Results for crystals of space group I4/mmm: maximum atomic spin moment, mean nearest-neighbour distance and formation energy

Below are calculated maximum atomic spin moment, mean nearest-neighbour distance and formation energy for 6 crystals of space group I4/mmm. The values come from r2SCAN calculations run in the unnamed code.

```
crystal        max. spin moment of an atom (μB)  mean nearest-neighbour distance (Å)  formation energy (eV/atom)
Eu3In2O5F2                                6.919                               2.2693                       -2.71
Ta2FeRuPb4O12                             3.736                               2.1184                       -1.93
CoPt2                                     2.249                               2.6275                       -0.16
NiPt2                                     1.074                               2.5965                       -0.12
CoPd8                                     2.375                               2.7043                       -0.03
ThFe2                                     2.488                               2.6454                        0.44
```

Across the table, mean nearest-neighbour distance and formation energy largely rise together. The trend does not hold for Eu3In2O5F2 compared with Ta2FeRuPb4O12. With a mean nearest-neighbour distance of 2.2693 Å against 2.1184 Å, Eu3In2O5F2 still has the lower formation energy, -2.71 eV/atom against -1.93 eV/atom. ThFe2 has the highest formation energy in the table (0.44 eV/atom), and Eu3In2O5F2 has the lowest formation energy (-2.71 eV/atom).